In the following table you will find 16 crystals that contain molybdenum together with their Young's modulus, Poisson's ratio, Debye temperature and volume per atom. All of these numbers were calculated with PET-MAD-S 1.6 in UPET 0.3.1.

```
crystal	structure	Young's modulus (GPa)	Poisson's ratio	elastic Debye temperature (K)	volume per atom (Å³)
NaMoSe3	cubic perovskite	14	0.466	116.5	24.8
NaMoS3	cubic perovskite	57	0.398	300.3	21.3
AlAgMo2O8	P2/c	105	0.343	395.9	11.4
MoPb2	P6_222	124	0.283	229.6	22.1
Ta2Mo	Fmmm	151	0.334	254.0	17.2
ScVMo2	P2/m	164	0.333	381.4	16.2
TaPtMo2	P4_2/mmc	207	0.339	303.9	16.0
AgPtW3Mo3	Pmmm	212	0.347	304.9	15.6
WMo2O9	Cmmm	267	0.231	635.7	14.9
RuMoN2	R-3m	271	0.340	509.5	9.8
TaNbMoP3	Amm2	280	0.234	489.7	15.3
Ta3MoC2	P3m1	286	0.305	396.8	13.5
AlPtMo6	P-4m2	291	0.269	434.8	15.3
WMo2Si6	C222	335	0.202	595.6	13.3
TiTaMoSi6	P2	335	0.171	636.0	13.7
Zr3Mo3C2N4	P3m1	378	0.258	646.2	11.5
```

The Debye temperature ranges from 116.5 K for NaMoSe3 to 646.2 K for Zr3Mo3C2N4. As a tendency, the Young's modulus and the Debye temperature rise together in this table. AlPtMo6 and WMo2O9 go against this: with 291 GPa against 267 GPa, AlPtMo6 has the higher Young's modulus, while its Debye temperature (434.8 K) is lower than that of WMo2O9 (635.7 K).